## Change in volume per atom and maximum gap near the Fermi level across a set of point defects in crystals that contain tantalum

The table below lists the change in volume per atom and maximum gap near the Fermi level of 13 point defects in crystals that contain tantalum, all calculated with r2SCAN in VASP.

```
crystal,crystal structure,defect,change in volume (%),max. gap near the Fermi level (eV)
TaCd2SbAs4,Pmm2,"S-doped, cell of 32 atoms",-1.8,0.3
Ta3VO10,Pm,10% N,0.9,0.4
TaNO,P2_1/c,"P-doped, cell of 24 atoms",2.9,0.7
K3TaNb2O9,Cm,11.1% N,1.4,0.9
Ta3NbO10,Cm,10% N,1.2,1.6
TaCu3S4,P-43m,25% As,1.5,1.8
TaAlPb2O6,Pmm2,16.7% F,3.1,2.2
ScTaO4,P2/c,"Mo-doped, cell of 24 atoms",-0.6,2.4
LuYTa2O8,C2,12.5% N,1.6,2.6
Ba2TaBiO6,R-3,"Sb-doped, cell of 40 atoms",0.1,2.7
Ta2O5,Cmmm,5% H,0.2,2.8
Y2TaNbO8,C2,"Zr-doped, cell of 24 atoms",-2.5,3.3
Li3TaO4,I-43m,"Zn-doped, cell of 32 atoms",1.0,3.3
```

Here the change in volume per atom varies without any evident dependence on the maximum gap near the Fermi level.